I calculated the Poisson's ratio, Debye temperature, lattice parameter a and shear modulus of 8 crystals of space group R3c that contain oxygen with SevenNet-0+D3(BJ), using SevenNet, and the table lists the results.

```
crystal,Poisson's ratio,elastic Debye temperature (K),a (Å),shear modulus (GPa)
NaNbO3,0.3256,454.75,5.5234,44
LiNbO3,0.2911,500.29,5.1600,50
CdTiO3,0.3274,433.01,5.3840,52
ZrCdO3,0.3334,437.70,5.6106,61
HfCdO3,0.3197,402.15,5.5659,70
MgTiO3,0.3096,655.69,5.0842,71
AlInO3,0.2814,574.98,5.1720,87
ScAlO3,0.2829,760.07,5.0773,98
```

On the whole, the Debye temperature is lower where the lattice parameter a is larger. Compare NaNbO3 and CdTiO3. Although the lattice parameter a of NaNbO3 (5.5234 Å) is larger than that of CdTiO3 (5.3840 Å), the Debye temperature of NaNbO3 (454.75 K) is higher than that of CdTiO3 (433.01 K). A mean lattice parameter a of 5.5202 Å for the 3 crystals that contain cadmium stands against a mean of 5.2034 Å for all others. No crystal here exceeds the lattice parameter a of ZrCdO3, which is 5.6106 Å, and none falls below that of ScAlO3, which is 5.0773 Å.